Calculations with UPET at the PET-MAD-S 1.6 level supply the mean nearest-neighbour distance and formation energy of the 10 crystals of space group F-43m assembled in the table. The mean atomic mass requires no calculation, since it is fixed by the formula of each crystal.

```
crystal     mean nearest-neighbour distance (Å)  mean atomic mass (u)  formation energy (eV/atom)
Ag2HgSn                                  3.0182                 133.8                        0.16
CsRbSnI6                                 3.1581                 122.1                       −1.21
MgCdAuSn                                 3.0220                 113.1                       −0.04
Ga2SbP                                   2.4552                  73.0                       −0.29
RbKWCl6                                  2.6180                  57.9                       −1.58
CsRbInAgF6                               2.3351                  55.5                       −2.64
InBTeF4                                  1.8949                  47.0                       −2.15
InBSeF4                                  1.8553                  40.1                       −2.12
Al2AsP                                   2.4002                  40.0                       −0.67
InBSF4                                   1.8381                  33.4                       −2.08
```

Of the crystals in the table, CsRbSnI6 has the largest mean nearest-neighbour distance, at 3.1581 Å, while InBSF4 has the smallest, at 1.8381 Å. Taken together, the entries show the mean atomic mass growing with the mean nearest-neighbour distance in most cases, so that a larger mean nearest-neighbour distance mostly goes with a higher mean atomic mass. A counterexample is provided by Al2AsP, whose mean nearest-neighbour distance is larger than that of InBTeF4 (2.4002 Å against 1.8949 Å) while its mean atomic mass is lower (40.0 u against 47.0 u). In the sequence InBSF4 1.8381 Å, InBSeF4 1.8553 Å, InBTeF4 1.8949 Å, which differs only in one element taken from successive rows of a group, the mean nearest-neighbour distance increases monotonically.

Whether all of these crystals can be made is not something calculations of this kind can settle, and some of them exist only on paper.